Listed below are the defect formation energy, maximum atomic spin moment and maximum gap near the Fermi level of 15 phosphorus vacancies, as calculated with r2SCAN in VASP.

```
crystal     crystal structure                                               defect  defect formation energy (eV)  max. spin moment of an atom (μB)  max. gap near the Fermi level (eV)
Cu2WP2Cl2                   –                   P vacancy, sheet, cell of 27 atoms                           1.5                             0.471                                0.39
LaYP2O8                 I-4m2            P vacancy (site 1 of 2), cell of 35 atoms                          13.2                             0.382                                2.82
InBSbP                    R3m                          P vacancy, cell of 27 atoms                           1.9                             0.305                                0.31
Ga2InP3                P6_3mc  P vacancy (next to 1 Ga and 3 In), cell of 35 atoms                           2.4                             0.223                                0.32
B6AsP5                     Cm            P vacancy (site 4 of 5), cell of 35 atoms                           5.9                             0.193                                0.34
GaAlP2                     Cm            P vacancy (site 3 of 6), cell of 35 atoms                           4.5                             0.170                                0.69
Al3GaP4                    Cm            P vacancy (site 2 of 4), cell of 31 atoms                           4.5                             0.155                                1.08
Al4GaP5                  Imm2  P vacancy (next to 3 Al and 1 Ga), cell of 29 atoms                           4.5                             0.128                                0.77
Ga3In3AsP5               P3m1            P vacancy (site 4 of 5), cell of 35 atoms                           2.8                             0.109                                0.47
Al4As3P                  Pmm2                          P vacancy, cell of 31 atoms                           4.8                             0.095                                0.85
Al4AsP3                    Pm            P vacancy (site 1 of 3), cell of 31 atoms                           4.9                             0.094                                0.91
Al6GaP7                    Cm            P vacancy (site 1 of 7), cell of 41 atoms                           4.8                             0.072                                1.41
Al2AsP                    R3m                          P vacancy, cell of 27 atoms                           4.9                             0.063                                1.15
Al5AsP4                  Imm2            P vacancy (site 1 of 2), cell of 29 atoms                           4.8                             0.062                                0.79
Al3As2P                 I-4m2                          P vacancy, cell of 29 atoms                           4.9                             0.047                                1.19
```

On the whole, maximum gap near the Fermi level follows defect formation energy: where the defect formation energy is higher, the maximum gap near the Fermi level tends to be larger. Not every pair follows this. The P vacancy in B6AsP5 has a higher defect formation energy than the P vacancy in Al3GaP4, 5.9 eV against 4.5 eV, yet its maximum gap near the Fermi level is smaller: 0.34 eV against 1.08 eV.

The defects are neutral, and their energies are for atoms exchanged with the pure elements.